For 8 crystals that contain ruthenium, the maximum zone-centre phonon frequency without LO shift, minimum optical phonon frequency and mean nearest-neighbour distance below were calculated with PBE in CP2K.

```
crystal	structure	max. phonon at Γ, no LO shift (cm⁻¹)	min. optical phonon at Γ (cm⁻¹)	mean nearest-neighbour distance (Å)
RhRu3	Cu3Au type	175.04	118.7	2.705
VRuSi2	P4/mmm	359.76	86.2	2.558
RuMo	P4/mmm	205.53	147.2	2.758
RuS2	Pnnm	462.09	157.2	2.304
Ru3Sb	Pmmn	226.18	84.4	2.703
NiPtRu2	P4mm	240.46	106.1	2.631
RuTe2	Pnnm	228.24	100.7	2.673
RuP2	Pnnm	493.75	189.3	2.289
```

Of these, RuMo has the largest mean nearest-neighbour distance (2.758 Å) and RuP2 the smallest mean nearest-neighbour distance (2.289 Å). Where the maximum zone-centre phonon frequency without LO shift is higher, the mean nearest-neighbour distance tends to be smaller. RuMo and RhRu3 go against it. Although the maximum zone-centre phonon frequency without LO shift of RuMo (205.53 cm⁻¹) is higher than that of RhRu3 (175.04 cm⁻¹), its mean nearest-neighbour distance (2.758 Å) is larger than the 2.705 Å of RhRu3.